Values of volumes per atom for crystals of space group P3m1 that contain arsenic

Values of volumes per atom are given for 6 crystals of space group P3m1 that contain arsenic. They were obtained from r2SCAN calculations run in VASP. The mean atomic mass is fixed by the formula and does not depend on the calculations.

```
crystal   volume per atom (Å³)  mean atomic mass (u)
Ga3AlAs4                  22.8                  67.0
In2AsN                    21.5                  79.6
Ga2InAs3                  24.6                  79.8
Ga3SbAs2                  24.8                  80.1
In4SbAs3                  30.2                 100.7
In3Sb2As                  33.0                 110.5
```

The table shows a broad positive relation between volume per atom and mean atomic mass: a larger volume per atom usually accompanies a higher mean atomic mass. An exception is Ga3AlAs4: its volume per atom is larger than that of In2AsN (22.8 Å³ against 21.5 Å³), yet its mean atomic mass is lower (67.0 u against 79.6 u).

Of the crystals listed, In3Sb2As has the largest volume per atom (33.0 Å³) and In2AsN the smallest (21.5 Å³). Averaged over the 3 crystals that contain antimony, the volume per atom is 29.3 Å³. The average over the others is 23.0 Å³.